Crystals that contain sulfur: mean nearest-neighbour distance and net spin moment per atom

Calculated values of mean nearest-neighbour distance and net spin moment per atom are reported here for 7 crystals that contain sulfur. All calculations used rVV10 as implemented in the unnamed code.

```
crystal           mean nearest-neighbour distance (Å)  net moment per atom (μB)
PtMoSeS3 (Pm)                                  2.3972                      0.01
VSnS4 (P2/m)                                   2.4456                      0.02
HfVPd3S10 (Cm)                                 2.4135                      0.05
VPtSnS6 (Cm)                                   2.4385                      0.12
VS2 (CdI2 type)                                2.3744                      0.19
CrCoS2Br2 (Pmm2)                               2.3806                      0.50
CrS2 (CdI2 type)                               2.3701                      0.69
```

The largest net spin moment per atom in the table belongs to CrS2 (0.69 μB), the smallest to PtMoSeS3 (0.01 μB). Net spin moment per atom and mean nearest-neighbour distance tend to move in opposite directions here. Crystals with a larger net spin moment per atom mostly show a smaller mean nearest-neighbour distance.

The tendency does not hold for VPtSnS6 compared with PtMoSeS3. With net spin moment per atom values of 0.12 μB and 0.01 μB, their mean nearest-neighbour distances are 2.4385 Å and 2.3972 Å, so the mean nearest-neighbour distance of VPtSnS6 is larger. The 4 crystals that contain vanadium have a mean net spin moment per atom of 0.10 μB. For the others the mean is 0.40 μB.